Computed lattice parameter a and density for crystals with the cubic perovskite structure

For 8 crystals with the cubic perovskite structure, the lattice parameter a and density were calculated with PET-OMAD-S+D3(BJ) using UPET. The results are tabulated below. The mean atomic mass in the table was not calculated in these runs. It follows from the formula.

```
crystal  mean atomic mass (u)  a (Å)  density (g/cm³)
SrHfO3                   62.8   4.07              7.7
BaSnO3                   60.8   4.10              7.3
KTaO3                    53.6   3.96              7.1
BaZrO3                   55.3   4.16              6.4
BaTiO3                   46.6   3.95              6.3
CsCdF3                   60.5   4.43              5.8
SrTiO3                   36.7   3.86              5.3
CsCdCl3                  70.3   5.15              4.3
```

Crystals with a larger lattice parameter a mostly had a higher mean atomic mass as well. One case ran the other way: BaZrO3, with the larger lattice parameter a (4.16 Å against 4.07 Å for SrHfO3), had a mean atomic mass of 55.3 u, lower than the 62.8 u of SrHfO3. At the top of the range for lattice parameter a stood CsCdCl3 with 5.15 Å, and at the bottom stood SrTiO3 with 3.86 Å.